Sheets that contain aluminium, with calculated mean nearest-neighbour distance and minimum direct gap

The mean nearest-neighbour distance and minimum direct gap listed here for 12 sheets that contain aluminium are calculated values. We obtained them with PBEsol in GPAW 26.7.0.

| crystal | mean nearest-neighbour distance (Å) | minimum direct gap (eV) |
|---|---|---|
| AlSbTe2Se | 2.8076 | 1.079 |
| AlSbTeSe2 | 2.7277 | 0.556 |
| AlGe2SbS5 | 2.5738 | 0.756 |
| AlGaTl2Te2Se2 | 2.5510 | 0.789 |
| AlGaAu2Te2Se2 | 2.5295 | 0.584 |
| Al8Te2Se5S | 2.4533 | 1.712 |
| Al3GaIn2S9 | 2.3617 | 1.602 |
| Li3AlGa2S6 | 2.3358 | 2.642 |
| CaAl2S4 | 2.2957 | 1.665 |
| MgAl2S4 | 2.2662 | 2.134 |
| BeAl2S4 | 2.2382 | 1.962 |
| Al3P2N | 1.9620 | 1.853 |

As a rule, the mean nearest-neighbour distance is smaller where the minimum direct gap is larger. This is a tendency, not a strict law. Compare AlSbTe2Se with AlGaAu2Te2Se2. Although AlSbTe2Se has the larger minimum direct gap (1.079 eV, against 0.584 eV), its mean nearest-neighbour distance of 2.8076 Å is larger than the 2.5295 Å of AlGaAu2Te2Se2.

Likewise, the minimum direct gap of Li3AlGa2S6 (2.642 eV) is larger than the minimum direct gap of Al3P2N (1.853 eV), whereas the mean nearest-neighbour distance of Li3AlGa2S6 (2.3358 Å) is larger than that of Al3P2N (1.9620 Å). On average, the minimum direct gap is 0.797 eV for the 3 crystals that contain antimony, and 1.660 eV for the rest.